# Computed gap between filled and empty levels and maximum atomic spin moment for point defects in crystals that contain boron

The table that follows reports the gap between filled and empty levels and maximum atomic spin moment of 6 point defects in crystals that contain boron, each calculated with r2SCAN in GPAW. The calculations start from structures that had already been relaxed with PBE.

<table>
<tr><th>crystal</th><th>crystal structure</th><th>defect</th><th>gap between filled and empty levels (eV)</th><th>max. spin moment of an atom (μB)</th></tr>
<tr><td>GaBP2</td><td>R3m</td><td>Cu interstitial, +1% biaxial strain in the (0001) plane, cell of 29 atoms</td><td>0.00</td><td>0.054</td></tr>
<tr><td>KBe2BO3F2</td><td>R32</td><td>K vacancy, cell of 35 atoms</td><td>0.00</td><td>0.090</td></tr>
<tr><td>BP</td><td>–</td><td>Ge-doped, sheet, cell of 32 atoms</td><td>0.13</td><td>0.071</td></tr>
<tr><td>Ga3BAs4</td><td>P-43m</td><td>H interstitial, cell of 33 atoms</td><td>0.24</td><td>0.260</td></tr>
<tr><td>B6P</td><td>R-3m</td><td>P vacancy, cell of 27 atoms</td><td>0.39</td><td>0.271</td></tr>
<tr><td>BN</td><td>I-4m2</td><td>N vacancy, −2% biaxial strain in the (001) plane, cell of 31 atoms</td><td>0.80</td><td>0.052</td></tr>
</table>

The data give no clear sign that the maximum atomic spin moment depends on the gap between filled and empty levels in this set. Among these crystals, the P vacancy in B6P has the largest maximum atomic spin moment at 0.271 μB, while the N vacancy in BN has the smallest at 0.052 μB.